**Calculated minimum direct gap, electron affinity and ionisation energy for films with (11-20) faces**

The table below lists 14 films with (11-20) faces. For each crystal it gives the minimum direct gap, electron affinity and ionisation energy. All values were calculated with PBE in Quantum ESPRESSO 7.5. All structures had been relaxed in advance. That relaxation used PBEsol, a different method.

| crystal | crystal structure | film | minimum direct gap (eV) | electron affinity (eV) | ionisation energy (eV) |
|---|---|---|---|---|---|
| YAlN2(11-20) | P3m1 | 6.9 Å | 1.61 | 1.938 | 3.55 |
| CsK3Tl2Br6(11-20) | – | 7 Å, Tl at the surface | 3.43 | 2.246 | 5.66 |
| BaSrI2F2(11-20) | R-3m | 8.5 Å | 3.41 | 2.260 | 5.63 |
| YAlO3(11-20) | – | 8 Å, O at the surface | 4.03 | 2.411 | 6.44 |
| Y2SeC(11-20) | R-3m | 7.4 Å | 0.92 | 2.528 | 3.31 |
| BN(11-20) | wurtzite | 5.1 Å | 3.94 | 2.635 | 6.57 |
| MgZnTe2(11-20) | R3m | 8.8 Å | 2.16 | 3.336 | 5.50 |
| ZnSe(11-20) | wurtzite | 11.9 Å | 1.96 | 3.747 | 5.71 |
| GaInSb2(11-20) | P3m1 | 8.9 Å | 1.14 | 3.793 | 4.73 |
| MgZnCd2S4(11-20) | P3m1 | 10.0 Å | 2.15 | 3.853 | 6.00 |
| CuCl(11-20) | wurtzite | 7.4 Å | 1.40 | 3.895 | 5.29 |
| Cd2TeSe(11-20) | P3m1 | 11.1 Å | 1.31 | 4.089 | 5.40 |
| Y3Al3Se2O7(11-20) | – | 8 Å, Se at the surface | 2.69 | 4.266 | 6.91 |
| Al2SbAs(11-20) | R3m | 12.6 Å | 1.21 | 4.266 | 4.95 |

Now compare the minimum direct gap with the ionisation energy. Crystals with a larger minimum direct gap mostly have a higher ionisation energy as well. This is a tendency, not a strict rule. Not every crystal follows this trend. Compare BaSrI2F2(11-20) with MgZnCd2S4(11-20). BaSrI2F2(11-20) has the larger minimum direct gap of the two, 3.41 eV against 2.15 eV. Yet its ionisation energy is lower, 5.63 eV against 6.00 eV. Which crystal has the largest minimum direct gap? The answer is YAlO3(11-20), with 4.03 eV. The smallest minimum direct gap is found for Y2SeC(11-20), with 0.92 eV.